Calculated ionisation energy, mean nearest-neighbour distance, minimum direct gap and electron affinity of films that contain silicon

For 11 films that contain silicon, the ionisation energy, mean nearest-neighbour distance, minimum direct gap and electron affinity were calculated with PBE using GPAW, and the results are given in the following table.

| crystal | crystal structure | film | ionisation energy (eV) | mean nearest-neighbour distance (Å) | minimum direct gap (eV) | electron affinity (eV) |
|---|---|---|---|---|---|---|
| CaAl2SiPb(11-20) | P3m1 | 8.7 Å | 3.71 | 2.668 | 0.396 | 3.51 |
| CaAl2Si2(11-20) | – | 8 Å, Ca at the surface | 3.92 | 2.584 | 0.856 | 3.48 |
| Ga2SiTe(11-20) | P3m1 | 4.1 Å | 5.22 | 2.469 | 1.608 | 3.79 |
| SiSe2(110) | I-42d | 6.0 Å | 6.12 | 2.208 | 1.841 | 4.30 |
| Si2GeC(11-20) | P3m1 | 7.1 Å | 4.73 | 2.004 | 0.403 | 4.37 |
| HfSiC2(11-20) | R3m | 8.3 Å | 3.76 | 1.942 | 0.835 | 3.03 |
| TiSiC2(11-20) | P6_3mc | 8.0 Å | 4.31 | 1.892 | 0.931 | 3.41 |
| HfSiO4(010) | Cmmm | 16.4 Å | 7.00 | 1.870 | 1.371 | 5.63 |
| SiSnC2(11-20) | P6_3mc | 5.0 Å | 4.70 | 1.851 | 0.199 | 4.54 |
| SiGeO4(010) | Cmmm | 6.2 Å | 7.96 | 1.801 | 2.298 | 5.66 |
| SiO2(100) | P4_32_12 | 7.6 Å | 7.99 | 1.638 | 5.496 | 2.49 |

Of the crystals in the table, CaAl2SiPb(11-20) had the largest mean nearest-neighbour distance, at 2.668 Å, and SiO2(100) the smallest, at 1.638 Å. Crystals with a higher ionisation energy tended to have a smaller mean nearest-neighbour distance. Compared with HfSiC2(11-20), Ga2SiTe(11-20) had a higher ionisation energy, 5.22 eV against 3.76 eV, and yet a larger mean nearest-neighbour distance, 2.469 Å against 1.942 Å, contrary to the tendency. For CaAl2SiPb(11-20) and HfSiC2(11-20), the ionisation energy was close (3.71 eV and 3.76 eV), whereas the mean nearest-neighbour distance was not: 2.668 Å for CaAl2SiPb(11-20) and 1.942 Å for HfSiC2(11-20).